For 12 films with (110) faces, the table shows minimum direct gap and electron affinity. These are results of HSEsol calculations run in VASP. Geometries come from an earlier relaxation with PBE.

```
crystal       crystal structure                     film  minimum direct gap (eV)  electron affinity (eV)
MgO(110)              rock salt                    4.5 Å                      2.6                     2.9
InSb(110)           zinc blende                    4.7 Å                      1.9                     3.6
InN(110)            zinc blende                    5.4 Å                      1.4                     4.6
CsH(110)              CsCl type                   13.6 Å                      3.4                     0.7
GaCuSe2(110)              I-42d                    8.0 Å                      2.0                     4.0
CsI(110)                      –  11 Å, Cs at the surface                      4.4                     1.5
BaCl2(110)             fluorite                   15.5 Å                      6.0                     1.2
HgTe(110)           zinc blende                   11.8 Å                      0.9                     4.6
CsKI2(110)                    –   11 Å, K at the surface                      4.2                     1.9
ZnTe(110)           zinc blende                   10.9 Å                      2.4                     3.4
SiO2(110)                C222_1                   13.2 Å                      3.1                     4.6
InAs(110)           zinc blende                    4.4 Å                      2.2                     3.4
```

Taking the 3 crystals that contain caesium, the electron affinity averages 1.4 eV, against 3.6 eV for the remainder. As a rule, though with exceptions, a crystal with a larger electron affinity here has a smaller minimum direct gap. Not every pair follows the tendency. SiO2(110) has a larger electron affinity than InSb(110) (4.6 eV and 3.6 eV), but its minimum direct gap is larger (3.1 eV and 1.9 eV).